## Calculated maximum atomic spin moment and gap between filled and empty levels of point defects in crystals that contain zirconium

The table below lists the maximum atomic spin moment and gap between filled and empty levels of 6 point defects in crystals that contain zirconium, calculated with PBE in CP2K. The structures themselves were relaxed with LDA, not with the method used for the values.

| crystal | crystal structure | defect | max. spin moment of an atom (μB) | gap between filled and empty levels (eV) |
|---|---|---|---|---|
| ZrSiGe2O8 | C2/m | Bi-doped, cell of 48 atoms | 0.43 | 0.239 |
| ZrHf3O8 | Pmm2 | V-doped, cell of 24 atoms | 1.04 | 0.294 |
| ZrHfO4 | P-4m2 | Hf vacancy, +2.4% biaxial strain in the (001) plane, cell of 47 atoms | 0.68 | 0.326 |
| ZrO2 | P2_1/c | La-doped, cell of 24 atoms | 0.16 | 0.000 |
| ZrGeO4 | I-4m2 | Sc-doped, cell of 30 atoms | 0.14 | 0.000 |
| Ba2ZrTiO6 | P4mm | O vacancy (next to 2 Zr), cell of 39 atoms | 0.00 | 0.000 |

V-doped ZrHf3O8 has the largest maximum atomic spin moment, 1.04 μB, and the O vacancy in Ba2ZrTiO6 the smallest, 0.00 μB. As a rule, the larger the gap between filled and empty levels, the larger the maximum atomic spin moment, though not without exceptions. V-doped ZrHf3O8 and the Hf vacancy in ZrHfO4 break the rule: the Hf vacancy in ZrHfO4 has a larger gap between filled and empty levels (0.326 eV against 0.294 eV) and still a smaller maximum atomic spin moment (0.68 μB against 1.04 μB).